Results for crystals of space group Cmmm: volume per atom, density and bulk modulus

We ran PBEsol calculations in GPAW for 7 crystals of space group Cmmm, and the table shows the resulting volume per atom, density and bulk modulus.

| crystal | volume per atom (Å³) | density (g/cm³) | bulk modulus (GPa) |
|---|---|---|---|
| Mo4C3 | 11.0 | 9.1 | 335.55 |
| W4C3 | 11.1 | 16.5 | 380.45 |
| CoMoSi4 | 12.8 | 5.8 | 189.82 |
| MgCdF4 | 13.1 | 4.5 | 92.88 |
| WMoSi2Ge2 | 14.1 | 9.4 | 206.49 |
| WMo | 15.5 | 15.0 | 301.54 |
| TiTaAl6 | 15.6 | 5.2 | 125.97 |

There is a general trend in the table for the bulk modulus to be higher where the density is higher. One exception is WMoSi2Ge2. Its density is higher than that of Mo4C3 (9.4 g/cm³ against 9.1 g/cm³), yet its bulk modulus is lower (206.49 GPa against 335.55 GPa).

The bulk modulus spans from 92.88 GPa for MgCdF4 up to 380.45 GPa for W4C3. The mean bulk modulus is 296.16 GPa for the 3 crystals that contain tungsten and 186.06 GPa for all the others.